**Results for crystals that contain titanium: density and volume per atom**

For 9 crystals that contain titanium, the density and volume per atom given here were obtained from calculations with MACE-MPA-0+D3(BJ), performed in MACE 0.3.16. The mean atomic mass follows from the formula of each compound and is included for reference, not as a calculated result.

```
crystal     structure  density (g/cm³)  volume per atom (Å³)  mean atomic mass (u)
ZrHfTi2O8          P1            6.377                10.708                  41.1
ZrTiN2Cl2        Pmm2            3.593                18.335                  39.7
HfTiPb2O6        I4mm            9.125                13.407                  73.7
HfTiSe4      I4_1/amd            5.809                25.833                  90.4
BaTiAl2O6       I-42m            5.166                10.773                  33.5
HfTiO4         P4/nbm            7.730                10.395                  48.4
Hf2TiSnO8        P3m1            3.144                28.677                  54.3
Hf3TiS8         P-4m2            6.015                19.322                  70.0
TiSn2Se2S4         Cm            4.830                21.828                  63.5
```

Among the crystals in the table, Hf2TiSnO8 has the largest volume per atom, at 28.677 Å³, and HfTiO4 has the smallest volume per atom, at 10.395 Å³. Crystals with a larger volume per atom generally have a lower density, although the relation is not strict.

A counterexample is provided by HfTiSe4 and ZrTiN2Cl2. With a volume per atom of 25.833 Å³, HfTiSe4 exceeds the 18.335 Å³ of ZrTiN2Cl2 in this respect, yet its density is higher: 5.809 g/cm³, as opposed to 3.593 g/cm³ for ZrTiN2Cl2. The higher density of HfTiSe4 compared with ZrTiN2Cl2, despite its larger volume per atom, follows from its greater mean atomic mass, 90.4 u as opposed to 39.7 u. Density being mean atomic mass over volume per atom, the heavier atoms more than compensate for the additional space. A further exception is found for HfTiPb2O6 and ZrHfTi2O8: HfTiPb2O6 has the larger volume per atom of the two (13.407 Å³ against 10.708 Å³), yet its density of 9.125 g/cm³ is higher than that of ZrHfTi2O8 (6.377 g/cm³). HfTiPb2O6 occupies more volume per atom than ZrHfTi2O8 and is nevertheless denser. The explanation lies in the mean atomic mass, which is 73.7 u for HfTiPb2O6 and 41.1 u for ZrHfTi2O8, since density is the ratio of mean atomic mass to volume per atom.